For 6 crystals of space group P3m1 that contain carbon, the Fermi velocities below were calculated with PBE in CP2K. All crystal structures had first been relaxed with PBEsol. The mean atomic mass needs no calculation of the crystal. The formula gives it.

\begin{tabular}{lrr}
\hline
crystal & mean atomic mass (u) & mean Fermi velocity (×10⁵ m/s) \\
\hline
Si2GeC & 35.20 & 5.4 \\
NbSiC2 & 36.25 & 2.9 \\
TaNbC & 95.29 & 3.5 \\
TaGeSnC & 96.08 & 4.5 \\
W2CO & 98.92 & 2.9 \\
TaWC & 125.60 & 6.8 \\
\hline
\end{tabular}

In this table, mean atomic mass and Fermi velocity show no clear relation.